For this exercise, the elastic constant C13 and band gap of 10 crystals that contain arsenic were calculated with r2SCAN, using GPAW 26.7.0, and collected in the table below. Unlike the other columns, the mean atomic mass was not calculated but taken from the chemical formula.

| crystal | structure | C13 (GPa) | mean atomic mass (u) | band gap (eV) |
|---|---|---|---|---|
| Mg4AsBr5 | P-62m | 14.25 | 57.2 | 2.4 |
| Mg4AsCl5 | P-62m | 15.70 | 34.9 | 3.2 |
| Y4As2S3 | P-6m2 | 33.52 | 66.8 | 0.0 |
| In3As2P | I-4m2 | 48.13 | 87.5 | 0.4 |
| Ga2CdSnAs4 | I-42m | 48.34 | 83.8 | 0.2 |
| AlIn2As3 | I-4m2 | 48.69 | 80.2 | 0.8 |
| GaInAs2 | P-4m2 | 49.06 | 83.6 | 0.3 |
| MgGeAs2 | I-42d | 49.35 | 61.7 | 1.2 |
| Ga3CuAs2Se2 | P-4m2 | 54.84 | 72.6 | 0.3 |
| Al3CuAs2S2 | P-4m2 | 62.07 | 44.8 | 1.6 |

Knowing the band gap of a crystal in this set did not tell us much about its elastic constant C13. Averaged over the 3 crystals that contain magnesium, the elastic constant C13 was 26.43 GPa. The remaining crystals averaged 49.24 GPa. Of all entries, Al3CuAs2S2 had the highest elastic constant C13 (62.07 GPa) and Mg4AsBr5 the lowest elastic constant C13 (14.25 GPa).